**Computed Fermi velocity and density of states near the Fermi level for crystals that contain aluminium**

Calculations with PBEsol in FLEUR give the Fermi velocity and density of states near the Fermi level of 14 crystals that contain aluminium, collected in the table. Unlike the other columns, the mean atomic mass comes directly from the formula, not from the calculations.

| crystal | mean Fermi velocity (×10⁵ m/s) | DOS within 0.2 eV of the Fermi level (states/eV per atom) | mean atomic mass (u) |
|---|---|---|---|
| AlCuRu (I4mm) | 2.9 | 1.0 | 64 |
| TiTaAlRh (P4mm) | 3.0 | 0.6 | 90 |
| AlWMo (I4mm) | 3.5 | 0.8 | 102 |
| TiAl2Rh (P4/mmm) | 3.8 | 0.7 | 51 |
| AlGaRu2 (P4/mmm) | 4.6 | 0.8 | 75 |
| AlCuIr (half-Heusler) | 4.8 | 0.5 | 94 |
| AlNiCu2 (P2/m) | 5.3 | 0.5 | 53 |
| Al3Co (P4/mmm) | 5.7 | 0.5 | 35 |
| AlNi (Cmcm) | 6.1 | 0.4 | 43 |
| HfAl3 (I4/mmm) | 6.5 | 0.3 | 65 |
| CaAlGe (P-6m2) | 6.8 | 0.3 | 47 |
| Al2Ru (antifluorite) | 7.6 | 0.4 | 52 |
| Li2AlPd (F-43m) | 8.5 | 0.4 | 37 |
| AlHg (WC type) | 12.8 | 0.4 | 114 |

AlHg has the highest Fermi velocity in the table at 12.8 ×10⁵ m/s, while AlCuRu has the lowest at 2.9 ×10⁵ m/s. A higher Fermi velocity mostly goes with a lower density of states near the Fermi level. Compared with HfAl3, Li2AlPd has a higher Fermi velocity, 8.5 ×10⁵ m/s against 6.5 ×10⁵ m/s, and nevertheless a higher density of states near the Fermi level, 0.4 states/eV per atom against 0.3 states/eV per atom.